Electron affinity and ionisation energy of single layers: calculated values

The electron affinity and ionisation energy of 17 single layers have been calculated with MS2, using GPAW 26.7.0. The results are collected in the following table. The structures used here had been relaxed beforehand with PBE+D3(BJ).

```
crystal   electron affinity (eV)  ionisation energy (eV)
CdCl2                      3.801                   8.267
CuAgF4                     7.051                   7.244
SnS2                       5.064                   7.038
GaSBr                      4.835                   6.627
PtS2                       4.488                   6.598
Al2SeS                     3.953                   6.361
InSe                       4.217                   6.200
MoS2                       4.325                   6.095
GaSe                       3.606                   6.091
HfSeS                      5.215                   5.971
GeSnSe4                    5.507                   5.912
WS2                        3.866                   5.838
ZrSe2                      5.173                   5.819
PtSe2                      4.321                   5.803
HfSe2                      5.044                   5.729
MoSe2                      3.902                   5.447
Ga3Te2Se                   3.614                   5.323
```

Of all entries, CdCl2 has the highest ionisation energy, at 8.267 eV, while Ga3Te2Se has the lowest, at 5.323 eV. The ionisation energy does not follow the electron affinity in any clear way here.